## Calculated Fermi velocity, maximum zone-centre phonon frequency without LO shift, mean nearest-neighbour distance and minimum optical phonon frequency of crystals of two elements

Calculations with PBEsol in GPAW 26.7.0 have given us the Fermi velocity, maximum zone-centre phonon frequency without LO shift, mean nearest-neighbour distance and minimum optical phonon frequency of 11 crystals of two elements, which are set out in the table below.

| crystal | structure | mean Fermi velocity (×10⁵ m/s) | max. phonon at Γ, no LO shift (cm⁻¹) | mean nearest-neighbour distance (Å) | min. optical phonon at Γ (cm⁻¹) |
|---|---|---|---|---|---|
| Zn2Sn | antifluorite | 11.30 | 147.7 | 2.732 | 110.52 |
| Mg2Sb | antifluorite | 7.75 | 188.7 | 2.959 | 169.22 |
| NaGe2 | CdI2 type | 5.10 | 255.6 | 2.688 | 113.78 |
| MgPd | P4/mmm | 8.32 | 258.4 | 2.727 | 239.35 |
| Co3W | Cu3Au type | 2.31 | 268.9 | 2.515 | 160.53 |
| AlIr3 | Cu3Au type | 3.42 | 271.6 | 2.702 | 100.11 |
| TiMo3 | R-3m | 5.42 | 281.4 | 2.691 | 182.49 |
| MgRu | P4/mmm | 3.65 | 299.7 | 2.698 | 201.77 |
| Al3Rh | Cu3Au type | 6.17 | 367.4 | 2.724 | 138.23 |
| ZrH | P4_2/mmc | 3.65 | 1360.3 | 2.022 | 144.70 |
| CrH2 | fluorite | 3.29 | 1408.5 | 1.755 | 1182.03 |

- The Fermi velocity ranges from 2.31 ×10⁵ m/s for Co3W up to 11.30 ×10⁵ m/s for Zn2Sn.
- On the whole, crystals with a higher Fermi velocity also tend to have a larger mean nearest-neighbour distance, although the trend is not without exceptions.
- The comparison between NaGe2 and AlIr3 runs the other way. Although the Fermi velocity of NaGe2 is higher, at 5.10 ×10⁵ m/s against 3.42 ×10⁵ m/s, its mean nearest-neighbour distance is smaller, at 2.688 Å against 2.702 Å.